Calculated substitution energy and density of states near the Fermi level, molybdenum-doped crystals

For 18 molybdenum-doped crystals, the substitution energy and density of states near the Fermi level were calculated with PBE using VASP 6.6.1. The results are tabulated below.

| crystal | crystal structure | defect | substitution energy (eV) | DOS within 0.4 eV of the Fermi level (states/eV per atom) |
|---|---|---|---|---|
| Nb | bcc | Mo-doped, cell of 32 atoms | -0.2 | 1.355 |
| ZrNi5 | F-43m | Mo-doped, cell of 24 atoms | 1.8 | 1.083 |
| ZrFePdSi2 | I-4m2 | Mo-doped, cell of 25 atoms | 2.9 | 0.640 |
| TiNbSi2 | Immm | Mo-doped, cell of 32 atoms | 0.4 | 0.525 |
| TiVSi4 | P2_1/m | Mo-doped, cell of 24 atoms | 0.5 | 0.497 |
| ZrTiN2 | R-3m | Mo-doped, cell of 28 atoms | 2.8 | 0.416 |
| ZrWN2 | P-6m2 | Mo-doped, cell of 32 atoms | -0.7 | 0.415 |
| ZrTi2N3 | P-3m1 | Mo-doped, cell of 24 atoms | 2.9 | 0.400 |
| Ti5CN4 | I4/m | Mo-doped, cell of 30 atoms | 2.6 | 0.399 |
| FeB4 | Pnnm | Mo-doped, cell of 40 atoms | 0.7 | 0.340 |
| TaAlRu2 | P4/mmm | Mo-doped, cell of 32 atoms | 1.5 | 0.339 |
| Al3Ir | P6_3/mmc | Mo-doped, cell of 48 atoms | -0.1 | 0.336 |
| Ti3WC4 | R-3m | Mo-doped, cell of 32 atoms | 1.4 | 0.331 |
| ZrHf3N4 | P4/mmm | Mo-doped, cell of 32 atoms | 3.0 | 0.324 |
| ZrTa2WC4 | Cmmm | Mo-doped, cell of 32 atoms | -0.1 | 0.317 |
| HfTiCN | R3m | Mo-doped, cell of 28 atoms | 2.2 | 0.274 |
| ZrHfC2 | R-3m | Mo-doped, +1% biaxial strain in the (0001) plane, cell of 32 atoms | 2.0 | 0.211 |
| TaNbVN3 | R3 | Mo-doped, cell of 24 atoms | 1.3 | 0.141 |

In this table, knowing the substitution energy of a crystal said little about its density of states near the Fermi level. Mean substitution energy: 0.2 eV for the 3 crystals that contain tungsten, 1.6 eV for the others. Energies of the neutral defects were referenced to the pure elements, with which atoms were exchanged.